For 10 crystals that contain tungsten, we collect here the mean nearest-neighbour distance and density as calculated with PBEsol using Quantum ESPRESSO. Unlike the other columns, the mean atomic mass comes from the formula alone rather than from the calculations.

| crystal | structure | mean nearest-neighbour distance (Å) | density (g/cm³) | mean atomic mass (u) |
|---|---|---|---|---|
| WMoO6 | Imma | 1.815 | 5.6 | 46.97 |
| CsW2P2 | I4/mmm | 2.709 | 8.4 | 112.51 |
| AgW2O6 | Fm-3m | 2.007 | 8.4 | 63.50 |
| WSb2 | Pnnm | 2.741 | 10.5 | 142.45 |
| Li2WSnO6 | P4/m | 2.006 | 6.1 | 41.24 |
| Zr3Al2W3C4 | P3m1 | 2.279 | 9.5 | 77.27 |
| Nb3WO8 | Cmmm | 1.998 | 7.1 | 49.21 |
| W2C | Pbcn | 2.098 | 17.1 | 126.56 |
| Ti2TaWN4 | P3m1 | 2.151 | 10.8 | 64.57 |
| WP | WC type | 2.446 | 12.5 | 107.41 |

The density spans from 5.6 g/cm³ for WMoO6 up to 17.1 g/cm³ for W2C. Looking down the table, the crystals with a higher density mostly show a higher mean atomic mass as well.

Still, there are departures from the trend, such as Ti2TaWN4 and CsW2P2. Here Ti2TaWN4 has the higher density, at 10.8 g/cm³ against 8.4 g/cm³, while its mean atomic mass is lower, at 64.57 u against 112.51 u. A volume per atom of 22.28 Å³ for CsW2P2, against 9.91 Å³ for Ti2TaWN4, is why CsW2P2 ends up less dense even though its atoms are heavier. Density is mean atomic mass divided by volume per atom, and here the volume difference outweighs the mass difference. The mean density is 6.8 g/cm³ among the 4 crystals that contain oxygen and 11.5 g/cm³ among the rest.